**Mean nearest-neighbour distance and band gap across crystals that contain aluminium**

Take 12 crystals that contain aluminium. Their mean nearest-neighbour distance and band gap were worked out with PBE in ABINIT, and that is what the table shows. We didn't calculate the mean atomic mass. You can read it off the chemical formula.

| crystal | structure | mean nearest-neighbour distance (Å) | mean atomic mass (u) | band gap (eV) |
|---|---|---|---|---|
| ZrAl2 | P6/mmm | 2.7092 | 48.4 | 0.00 |
| NbAl2 | fluorite | 2.7060 | 49.0 | 0.00 |
| Al3W | I4/mmm | 2.7161 | 66.2 | 0.00 |
| BaAl2B2O7 | R32 | 1.5712 | 27.1 | 4.70 |
| BaScAlB2O7 | R3 | 1.5876 | 28.6 | 4.56 |
| Sr2TaAlO6 | Fm-3m | 2.1042 | 47.9 | 3.70 |
| Y2Sc3AlN6 | C2/m | 2.2211 | 35.3 | 0.25 |
| TaAlRu2 | P4/mmm | 2.6718 | 102.5 | 0.00 |
| AlRh | CsCl type | 2.5994 | 64.9 | 0.00 |
| Al2GaP3 | P3m1 | 2.3833 | 36.1 | 1.61 |
| AlBN2 | P-4m2 | 1.7023 | 16.5 | 3.08 |
| AlGaAsN | Pmm2 | 2.1162 | 46.4 | 0.00 |

Looking across the table, a larger mean nearest-neighbour distance tends to come with a smaller band gap. An exception is Al2GaP3: its mean nearest-neighbour distance is larger than that of AlGaAsN (2.3833 Å against 2.1162 Å), yet its band gap is larger (1.61 eV against 0.00 eV). Al3W comes out with the largest mean nearest-neighbour distance in the table, 2.7161 Å, while BaAl2B2O7 has the smallest, 1.5712 Å.